Calculations with MACE-MPA-0+D3(BJ) in MACE 0.3.16 provided the density and volume per atom of 14 crystals of space group C2 that contain arsenic, which are summarized in the table below. Note on the table: the mean atomic mass follows from the formula and is not an output of the calculations.

```
crystal       density (g/cm³)  volume per atom (Å³)  mean atomic mass (u)
Zn2Sn2As3P               5.28                24.545                  78.0
Al3InB2As4P2             4.07                19.699                  48.3
Ga2In8As8PN              5.52                25.602                  85.1
Zn2Sn2AsP3               4.80                23.196                  67.0
AlGa5Sb4As2              5.27                26.566                  84.4
As4S3O3                  3.58                20.577                  44.4
Al5Ga2As7                4.15                22.814                  57.1
Al3As2PO12               3.07                13.621                  25.2
TiZnAs2S8                3.30                21.788                  43.3
Hg2GeSnAs2P2             6.66                25.083                 100.5
AlIn3Sb2As2              5.31                29.873                  95.6
AlIn3B2As4P2             4.86                21.491                  62.9
Ga3AsP2O12               3.71                13.370                  29.9
Al3AsP2O12               2.84                13.294                  22.8
```

There is a general tendency for the mean atomic mass to be higher in crystals whose volume per atom is larger. An exception is found in AlGa5Sb4As2 and Hg2GeSnAs2P2. The volume per atom is 26.566 Å³ for AlGa5Sb4As2 and 25.083 Å³ for Hg2GeSnAs2P2, so AlGa5Sb4As2 has the larger volume per atom, while its mean atomic mass, 84.4 u, is lower than that of Hg2GeSnAs2P2, 100.5 u.

At the upper end of the volume per atom column stands AlIn3Sb2As2 with 29.873 Å³. At the lower end stands Al3AsP2O12 with 13.294 Å³. The mean volume per atom is 24.066 Å³ for the crystals outside the group of 4 that contain oxygen, and 15.216 Å³ within that group.